Listed below are 17 films that contain arsenic together with their electron affinity, minimum direct gap and ionisation energy. These quantities were computed at the SCAN level, and VASP was used for all calculations. The structures used here were obtained from a preceding relaxation with PBE.

| crystal | crystal structure | film | electron affinity (eV) | minimum direct gap (eV) | ionisation energy (eV) |
|---|---|---|---|---|---|
| Al2AsP(11-20) | R3m | 6.0 Å | 5.12 | 0.55 | 5.67 |
| BeSnAs2(11-20) | R3m | 8.0 Å | 4.60 | 0.63 | 5.11 |
| Ga5Sb2As3(010) | Cm | 6.3 Å | 4.64 | 0.69 | 5.00 |
| GaIn4As5(100) | Imm2 | 6.5 Å | 4.42 | 0.87 | 5.12 |
| AlGa2Sb2As(100) | Imm2 | 4.3 Å | 4.17 | 0.92 | 5.09 |
| AlInSbAs(11-20) | R3m | 8.8 Å | 4.01 | 1.12 | 5.13 |
| Al2BAs3(11-20) | P3m1 | 7.7 Å | 4.32 | 1.17 | 5.42 |
| AlGaInAs3(11-20) | P3m1 | 10.4 Å | 4.12 | 1.19 | 5.24 |
| AlGa2As3(11-20) | P3m1 | 10.2 Å | 4.24 | 1.34 | 5.27 |
| Al2SbAs(11-20) | R3m | 8.5 Å | 4.17 | 1.52 | 5.29 |
| Al2InAs3(010) | Imm2 | 12.4 Å | 4.23 | 1.52 | 5.36 |
| AlGa2As2P(010) | Imm2 | 8.0 Å | 4.04 | 1.70 | 5.38 |
| Al2Ga3As3P2(11-20) | R3m | 8.0 Å | 4.09 | 1.78 | 5.46 |
| LiBeAs(100) | P4/nmm | 7.5 Å | 2.69 | 1.93 | 4.33 |
| Al3Sb2As(11-20) | P3m1 | 4.3 Å | 3.72 | 1.97 | 5.51 |
| AlGa2AsPN(010) | – | 7 Å, As at the surface | 3.64 | 2.06 | 5.68 |
| GaInAsP(11-20) | R3m | 4.1 Å | 3.62 | 2.07 | 5.54 |

Crystals with a larger electron affinity tend to have a smaller minimum direct gap. Contrary to this tendency, Al2SbAs(11-20) has a larger electron affinity than AlInSbAs(11-20) (4.17 eV against 4.01 eV), while its minimum direct gap is larger (1.52 eV against 1.12 eV). The largest electron affinity in the table is found for Al2AsP(11-20) (5.12 eV), and the smallest for LiBeAs(100) (2.69 eV).